# Computed formation energy, Young's modulus and transverse speed of sound for crystals that contain iridium

For 16 crystals that contain iridium, the table gives formation energy, Young's modulus and transverse speed of sound as calculated with PET-OMat-S in UPET 0.3.1.

| crystal | structure | formation energy (eV/atom) | Young's modulus (GPa) | transverse speed of sound (km/s) |
|---|---|---|---|---|
| Ir4SiGe | R-3m | -0.2251 | 99 | 1.50 |
| Pd3Ir | C2/c | 0.0651 | 189 | 2.24 |
| YNiIr | Imma | -0.6689 | 163 | 2.34 |
| FeNi2Ir | P-3m1 | 0.0355 | 234 | 2.68 |
| Cu3Ir | I4/mmm | 0.1429 | 142 | 2.03 |
| TbIrSi2 | Immm | -0.9470 | 179 | 2.72 |
| CoIrSi2 | P2_1 | -0.5720 | 216 | 2.77 |
| TiIrSi2 | Pmmm | -0.5091 | 95 | 1.95 |
| HfCoIr2Si4 | Pm | -0.5433 | 177 | 2.58 |
| Cu5Ir3 | Cmm2 | 0.1004 | 183 | 2.19 |
| Ir3Ru3W2 | P-6m2 | -0.2840 | 451 | 3.16 |
| Th2LaCd3Ir3 | Amm2 | -0.6001 | 84 | 1.58 |
| NiIr2RuSi8 | Cmmm | -0.4150 | 121 | 2.49 |
| Co5Ir3 | Cmm2 | 0.0426 | 286 | 2.84 |
| Ir3TeSe5 | Cm | -0.2961 | 116 | 2.15 |
| CoPt2IrSi4 | Pm | -0.6507 | 228 | 2.82 |

At the top of the range, Ir3Ru3W2 reaches a transverse speed of sound of 3.16 km/s. At the bottom stands Ir4SiGe with 1.50 km/s. On the whole, the crystals with a higher transverse speed of sound are also those with a higher Young's modulus, with some exceptions. Compare HfCoIr2Si4 with Pd3Ir: HfCoIr2Si4 has the higher transverse speed of sound, 2.58 km/s against 2.24 km/s, and still its Young's modulus (177 GPa) is lower than that of Pd3Ir (189 GPa). Comparing NiIr2RuSi8 with Cu5Ir3 gives a further exception: the transverse speed of sound is higher for NiIr2RuSi8 (2.49 km/s) than for Cu5Ir3 (2.19 km/s), but the Young's modulus is lower for NiIr2RuSi8 (121 GPa) than for Cu5Ir3 (183 GPa). On average, the transverse speed of sound is 2.75 km/s for the 4 crystals that contain cobalt and 2.25 km/s for the others.